**Table of surface energy and mean nearest-neighbour distance for films with (11-20) faces that contain ruthenium**

We calculate the surface energy and mean nearest-neighbour distance of 7 films with (11-20) faces that contain ruthenium with PET-MAD-S 1.6, using UPET, and collect the results in the table below.

```
crystal           crystal structure   film  surface energy (J/m²)  mean nearest-neighbour distance (Å)
RhRu(11-20)                 WC type  4.0 Å                    2.9                               2.4556
Ru2N(11-20)                    R-3m  4.1 Å                    1.9                               1.8426
Al4CuRu(11-20)                 R-3m  6.2 Å                    1.4                               2.4451
Ru(11-20)                       hcp  8.2 Å                    3.5                               2.5830
IrRu(11-20)                 WC type  6.8 Å                    3.3                               2.5777
RuMo(11-20)                 WC type  9.7 Å                    2.8                               2.6173
CoNiRuGe6(11-20)               P3m1  6.1 Å                    1.0                               2.3949
```

As a rule, where the mean nearest-neighbour distance is larger, the surface energy is higher too. Compare RuMo(11-20) with IrRu(11-20): RuMo(11-20) has the larger mean nearest-neighbour distance, 2.6173 Å against 2.5777 Å, while its surface energy of 2.8 J/m² is lower than the 3.3 J/m² of IrRu(11-20). For surface energy, the values run between 1.0 J/m² for CoNiRuGe6(11-20) and 3.5 J/m² for Ru(11-20).